### Table of density and mean nearest-neighbour distance for crystals that contain germanium

We list 12 crystals that contain germanium in the table below. Each row shows the density and mean nearest-neighbour distance of one crystal. These values were computed with Tersoff in LAMMPS 22 Jul 2025.

\begin{tabular}{lrrr}
\hline
crystal & structure & density (g/cm³) & mean nearest-neighbour distance (Å) \\
\hline
Si2Ge3 & R-3m & 4.23 & 2.4022 \\
SiGe & Pmc2\_1 & 3.93 & 2.3798 \\
Si9Ge7 & Pm & 3.74 & 2.3750 \\
Si3Ge & Cc & 3.44 & 2.3382 \\
Si2Ge & P3m1 & 3.42 & 2.3745 \\
Si3Ge & C2/m & 3.16 & 2.3647 \\
Si3Ge & Pmm2 & 3.16 & 2.3639 \\
Si3Ge & Pmc2\_1 & 3.16 & 2.3647 \\
Si3Ge & Cmcm & 3.15 & 2.3624 \\
Si4Ge & C2/m & 2.99 & 2.3612 \\
Si4Ge & R-3m & 2.99 & 2.3603 \\
Si7Ge & I-42m & 2.75 & 2.3580 \\
\hline
\end{tabular}

The density ranges from 2.75 g/cm³ for Si7Ge to 4.23 g/cm³ for Si2Ge3. Where the mean nearest-neighbour distance is larger, the density is usually higher too. Si3Ge (Cmcm) and Si3Ge (Cc) form an exception. Si3Ge (Cmcm) has the larger mean nearest-neighbour distance of the two, with 2.3624 Å against 2.3382 Å. Its density, however, is lower, with 3.15 g/cm³ against 3.44 g/cm³.